The values below are calculated, not measured. They give the minimum direct gaps of 8 crystals that contain strontium, from G0W0@PBE runs in VASP 6.6.1. The atomic positions and cells had been relaxed with PBEsol before these runs. Unlike the other columns, the mean atomic mass follows directly from the formula.

| crystal | structure | minimum direct gap (eV) | mean atomic mass (u) |
|---|---|---|---|
| Sr3SbN | Pm-3m | 0.511 | 79.73 |
| NaSrIn3P4 | P-43m | 0.738 | 64.33 |
| SrCaAsI | Pmm2 | 2.001 | 82.38 |
| BaSrTi2O6 | Imm2 | 3.553 | 41.67 |
| SrTi2PbO6 | Pmm2 | 3.936 | 48.65 |
| SrHfAl2O6 | P4/mmm | 4.392 | 41.61 |
| SrHfO3 | R3m | 5.852 | 62.82 |
| SrICl | half-Heusler | 6.322 | 83.32 |

The minimum direct gap is largest for SrICl (6.322 eV) and smallest for Sr3SbN (0.511 eV). The mean atomic mass does not follow the minimum direct gap in any clear way here. The minimum direct gap averages 4.433 eV over the 4 crystals that contain oxygen. Over the other crystals it averages 2.393 eV.